# Computed density and net spin moment per atom for a set of crystals that contain cobalt

Calculations with PBE in VASP 6.6.1 supply the density and net spin moment per atom of the 18 crystals that contain cobalt gathered in the following table. The mean atomic mass is given by the chemical formula alone and was not calculated.

| crystal | structure | density (g/cm³) | mean atomic mass (u) | net moment per atom (μB) |
|---|---|---|---|---|
| FeCoPd2 | Cmmm | 10.0 | 81.90 | 1.402 |
| CoCu | P-6m2 | 8.9 | 61.24 | 0.805 |
| MgCo7O8 | P3m1 | 5.0 | 35.30 | 1.300 |
| Ta2AlCo4Ag | Cmmm | 11.3 | 91.56 | 0.133 |
| Mn5Co3Pt2 | P4/mmm | 10.8 | 84.16 | 2.039 |
| Co3Ag | Cu3Au type | 9.4 | 71.17 | 1.305 |
| CoCu | P4/nmm | 8.9 | 61.24 | 0.788 |
| MnCoP | P-62m | 7.1 | 48.28 | 1.008 |
| Co2NiCu3 | P4/mmm | 8.9 | 61.20 | 0.597 |
| CoNiB | Ima2 | 8.2 | 42.81 | 0.197 |
| CoRu | CsCl type | 10.6 | 80.00 | 0.839 |
| TiNb3Co4 | P4/mmm | 8.2 | 70.29 | 0.773 |
| GdCo5 | P6/mmm | 9.0 | 75.32 | 2.337 |
| GdCo2Si2 | I4/mmm | 7.4 | 66.26 | 1.423 |
| Co2Ni8PdPt | Pm | 10.5 | 74.08 | 0.788 |
| Ce2ZrCoO6 | Fm-3m | 6.9 | 52.64 | 0.300 |
| Ti2FeCoO6 | R3 | 4.9 | 30.65 | 0.700 |
| Fe3Co2 | C2/m | 8.3 | 57.08 | 2.263 |

With 11.3 g/cm³, Ta2AlCo4Ag has the highest density in the table, and Ti2FeCoO6 has the lowest, at 4.9 g/cm³. Crystals with a higher mean atomic mass mostly have a higher density as well. An exception appears with TiNb3Co4 and Co2NiCu3. Although TiNb3Co4 has the higher mean atomic mass (70.29 u against 61.20 u), its density of 8.2 g/cm³ is lower than the 8.9 g/cm³ of Co2NiCu3. Density is mean atomic mass over volume per atom, so TiNb3Co4, whose atoms occupy 14.25 Å³ against 11.45 Å³, is less dense than Co2NiCu3 even though its atoms are heavier.